### Table of maximum atomic spin moment, volume per atom and formation energy for crystals of space group Fmmm

PBE calculations in VASP 6.6.1 give the maximum atomic spin moment, volume per atom and formation energy of the 7 crystals of space group Fmmm listed here.

```
crystal,max. spin moment of an atom (μB),volume per atom (Å³),formation energy (eV/atom)
FeRh3Pb5,2.4,21.74,0.071
Na4CoPd,1.8,22.83,0.256
Sr3Fe8B6,1.6,12.39,-0.055
CrFeB,1.1,9.02,-0.316
Sr5Co14C10,0.0,10.99,0.209
La3Ni8B4C2,0.0,12.11,-0.159
Ca5Ni14B10,0.0,11.20,-0.327
```

As a rule, where the maximum atomic spin moment is larger, the volume per atom is larger too. Exceptions exist. For CrFeB, the maximum atomic spin moment is 1.1 μB and the volume per atom 9.02 Å³, for La3Ni8B4C2 they are 0.0 μB and 12.11 Å³, so the maximum atomic spin moment of CrFeB is larger while its volume per atom is smaller.